# Results for work function and density of states near the Fermi level of films that contain cobalt

The table lists the work function and density of states near the Fermi level of 8 films that contain cobalt, as calculated with PBE in CP2K 2026.2. All calculations were performed on structures previously relaxed with LDA.

```json
[
  {"crystal": "CoSi2(111)", "crystal structure": "fluorite", "film": "6.1 Å", "work function (eV)": 5.129, "DOS within 0.2 eV of the Fermi level (states/eV per atom)": 0.56},
  {"crystal": "Co2PdSi6(10-11)", "crystal structure": "P-3m1", "film": "9.3 Å", "work function (eV)": 5.045, "DOS within 0.2 eV of the Fermi level (states/eV per atom)": 0.41},
  {"crystal": "Co4Ru3(100)", "crystal structure": "C2/m", "film": "8.2 Å", "work function (eV)": 4.723, "DOS within 0.2 eV of the Fermi level (states/eV per atom)": 1.65},
  {"crystal": "CoNi2O3(001)", "crystal structure": "Immm", "film": "8.9 Å", "work function (eV)": 4.718, "DOS within 0.2 eV of the Fermi level (states/eV per atom)": 0.86},
  {"crystal": "CoPdO2(11-20)", "crystal structure": "R-3m", "film": "4.2 Å", "work function (eV)": 4.514, "DOS within 0.2 eV of the Fermi level (states/eV per atom)": 0.81},
  {"crystal": "CoNiSiGe(010)", "crystal structure": "Pmc2_1", "film": "17.2 Å", "work function (eV)": 4.448, "DOS within 0.2 eV of the Fermi level (states/eV per atom)": 0.35},
  {"crystal": "Al2CoCu(010)", "crystal structure": "Cmmm", "film": "9.8 Å", "work function (eV)": 4.379, "DOS within 0.2 eV of the Fermi level (states/eV per atom)": 0.78},
  {"crystal": "CoHgPd2O4(100)", "crystal structure": "C2/m", "film": "5.9 Å", "work function (eV)": 3.690, "DOS within 0.2 eV of the Fermi level (states/eV per atom)": 0.45}
]
```

For Co4Ru3(100) a density of states near the Fermi level of 1.65 states/eV per atom was obtained, the highest in the set, and for CoNiSiGe(010) one of 0.35 states/eV per atom, the lowest. No clear relation between the work function and the density of states near the Fermi level is seen in this table. Among the crystals, 3 contain silicon. Their mean density of states near the Fermi level is 0.44 states/eV per atom, against 0.91 states/eV per atom for the remainder.